The table lists elastic constant C33, volume per atom, maximum zone-centre phonon frequency without LO shift and elastic constant C11 for 8 crystals of space group P3m1. All values are calculated with GFN1-xTB in tblite 0.8.0.

```
crystal     C33 (GPa)  volume per atom (Å³)  max. phonon at Γ, no LO shift (cm⁻¹)  C11 (GPa)
In3AsP2        101.51                27.030                                 337.0       94.7
Al2Ga4As5P     121.71                22.916                                 347.5      108.3
AlGaIn4P6      138.36                24.743                                 384.3      108.3
NbWMo2S8        89.73                17.149                                 441.0      154.6
NbW3SeS7        86.67                17.068                                 447.7      178.0
HfV5CN5        278.21                 8.769                                 562.9      323.5
ZrSi3C4        315.80                12.634                                 821.3      323.6
Si4SnC5        421.68                11.645                                 863.9      400.4
```

On the whole, the higher the elastic constant C11, the smaller the volume per atom. Against the trend, ZrSi3C4 has a higher elastic constant C11 than HfV5CN5, 323.6 GPa against 323.5 GPa, while its volume per atom of 12.634 Å³ is larger than the 8.769 Å³ of HfV5CN5. For the 3 crystals that contain phosphorus, the mean volume per atom is 24.896 Å³, compared with 13.453 Å³ for the rest.

Some of these crystals exist only on paper, and calculations of this kind cannot tell whether they can be made.